For this comparison I took 12 crystals that contain selenium and calculated their formation energy and band gap with PBE, using VASP 6.6.1.

| crystal | formation energy (eV/atom) | band gap (eV) |
|---|---|---|
| Sr2Zr2Se5S (Amm2) | -1.505 | 0.00 |
| Zr4HfSe10 (R-3m) | -1.010 | 0.00 |
| MgCr4CuSe8 (F-43m) | -0.594 | 0.00 |
| Cd4TeSe2S (Amm2) | -0.559 | 0.16 |
| Cd6SnSe7 (I4/mmm) | -0.471 | 0.00 |
| Ga2Ag2TeSe3 (Fmm2) | -0.374 | 0.00 |
| Cd3Te2Se (P-3m1) | -0.331 | 0.00 |
| CdPtSe2 (P-3m1) | -0.206 | 0.00 |
| SeO3 (Pnma) | -0.121 | 0.63 |
| PtGe3Se2S2 (Imm2) | -0.120 | 0.00 |
| Fe5CoSe6 (P-3m1) | -0.089 | 0.00 |
| Li4Tl2SeC (R-3m) | 0.039 | 0.00 |

The highest formation energy in the table belongs to Li4Tl2SeC, at 0.039 eV/atom, and the lowest to Sr2Zr2Se5S, at -1.505 eV/atom. There is no obvious pattern connecting the band gap with the formation energy in this set.